Here are 14 crystals of space group P-6. Their mean nearest-neighbour distance, formation energy and density were calculated with PBEsol in VASP.

| crystal | mean nearest-neighbour distance (Å) | formation energy (eV/atom) | density (g/cm³) |
|---|---|---|---|
| LuYCl6 | 2.71 | -2.287 | 4.335 |
| Hf3Fe3GePb2 | 2.57 | -0.121 | 12.605 |
| Ta3Ru3SiGe2 | 2.51 | -0.476 | 12.626 |
| TiPt6Si2 | 2.49 | -0.663 | 15.974 |
| TaNbP2 | 2.43 | -0.455 | 7.906 |
| Mg5Co9As7 | 2.38 | -0.365 | 6.826 |
| Mg5Co9P7 | 2.28 | -0.657 | 5.645 |
| Mn3Ni3AsP2 | 2.27 | -0.517 | 7.734 |
| Fe6SiGeB | 2.24 | -0.325 | 7.702 |
| Ba3Sr3Zn2N6 | 2.24 | -0.427 | 5.194 |
| ZrNbN2 | 2.15 | -1.474 | 7.381 |
| TaNbCN | 2.10 | -0.789 | 10.733 |
| Ta5VN6 | 2.06 | -1.318 | 13.193 |
| Nb3B3N8 | 1.68 | -0.630 | 4.550 |

I see no consistent link between the mean nearest-neighbour distance and the formation energy in these data. The largest mean nearest-neighbour distance belongs to LuYCl6 (2.71 Å) and the smallest to Nb3B3N8 (1.68 Å).

Not all of these crystals are known to be makeable, and some exist only as calculations. These results don't settle that.